## Calculated band gap and effective electron mass of crystals of space group I-4

Calculations with r2SCAN in GPAW 26.7.0 gave the band gap and effective electron mass shown here. The set covers 7 crystals of space group I-4. The column of mean atomic mass needs no calculation. The formula fixes it.

| crystal | band gap (eV) | electron mass (mₑ) | mean atomic mass (u) |
|---|---|---|---|
| AlGaCdS4 | 2.98 | 0.255 | 48 |
| Ga2CdSe4 | 1.95 | 0.167 | 81 |
| NaIn2AgSe4 | 1.09 | 0.146 | 85 |
| GeSnS4 | 2.61 | 0.413 | 53 |
| CaGa2Se4 | 2.81 | 0.277 | 71 |
| NaAl2AgSe4 | 2.26 | 0.199 | 63 |
| NaGa2AgSe4 | 1.51 | 0.159 | 73 |

Top of the range in effective electron mass: GeSnS4, 0.413 mₑ. Bottom: NaIn2AgSe4, 0.146 mₑ. A larger band gap usually goes with a larger effective electron mass in this table. Not all pairs follow the trend. AlGaCdS4 has a larger band gap than GeSnS4 (2.98 eV vs. 2.61 eV). Its effective electron mass is smaller, though: 0.255 mₑ vs. 0.413 mₑ.